Below are the surface energy and mean nearest-neighbour distance of 13 films with (11-20) faces. None of these numbers are measured. They come from MACE-MPA-0 calculations done in MACE.

| crystal | crystal structure | film | surface energy (J/m²) | mean nearest-neighbour distance (Å) |
|---|---|---|---|---|
| TaVC(11-20) | P3m1 | 6.1 Å | 2.99 | 2.025 |
| FeCo(11-20) | WC type | 7.5 Å | 2.34 | 2.437 |
| Mg3ZnO4(11-20) | R-3m | 7.6 Å | 1.87 | 2.058 |
| Ti2NiPtGe2(11-20) | R3m | 6.1 Å | 1.65 | 2.429 |
| Zr2AuIrSn2(11-20) | R3m | 9.0 Å | 1.36 | 2.721 |
| GaInN2(11-20) | P3m1 | 8.4 Å | 1.19 | 1.977 |
| Al2O3(11-20) | R3m | 6.1 Å | 1.03 | 1.788 |
| ZnSiN2(11-20) | R3m | 6.1 Å | 1.01 | 1.759 |
| CoAg(11-20) | R-3m | 6.8 Å | 0.98 | 2.493 |
| Sr2N(11-20) | R-3m | 7.6 Å | 0.52 | 2.385 |
| NaLi5P2(11-20) | P3m1 | 4.3 Å | 0.50 | 2.500 |
| In3SbAs2(11-20) | P3m1 | 8.8 Å | 0.40 | 2.687 |
| LiGaS2(11-20) | R3m | 3.6 Å | 0.04 | 2.357 |

TaVC(11-20) has the highest surface energy, at 2.99 J/m², while LiGaS2(11-20) has the lowest, at 0.04 J/m². I could not see any consistent connection between the surface energies and the mean nearest-neighbour distances in this set.